**Crystals of space group Pm that contain silicon compared by density, lattice parameter b and mean nearest-neighbour distance**

Take 9 crystals of space group Pm that contain silicon. Their density, lattice parameter b and mean nearest-neighbour distance, as listed below, were obtained from AM05 calculations in VASP.

```
crystal      density (g/cm³)  b (Å)  mean nearest-neighbour distance (Å)
ZrHfTi2Si4              6.32  3.690                               2.5155
HfTi2MoSi4              6.78  3.671                               2.4766
PdPt3Si3Ge             11.72  3.579                               2.4300
NiPdPt4Si3             13.96  3.480                               2.3905
NiPtIr2Si4             11.34  3.460                               2.3732
Ni2Ir2SiGe3            11.16  3.458                               2.3678
SiGe5P8                 3.37  3.769                               2.3136
Ni3PtSi4                8.01  3.401                               2.2981
SiC                     3.28  2.670                               1.7363
```

In the table, SiGe5P8 has the largest lattice parameter b. That value is 3.769 Å. At the other end sits SiC, with 2.670 Å. Now compare the lattice parameter b with the mean nearest-neighbour distance. Crystals whose lattice parameter b is larger mostly have a larger mean nearest-neighbour distance too. This is a tendency, not a strict rule. SiGe5P8 and PdPt3Si3Ge break the pattern. The lattice parameter b of SiGe5P8 is larger: 3.769 Å against 3.579 Å. But its mean nearest-neighbour distance is smaller: 2.3136 Å against 2.4300 Å.

Whether all of these crystals can be made is a separate question. Calculations like these do not answer it. Some of the crystals exist only on paper.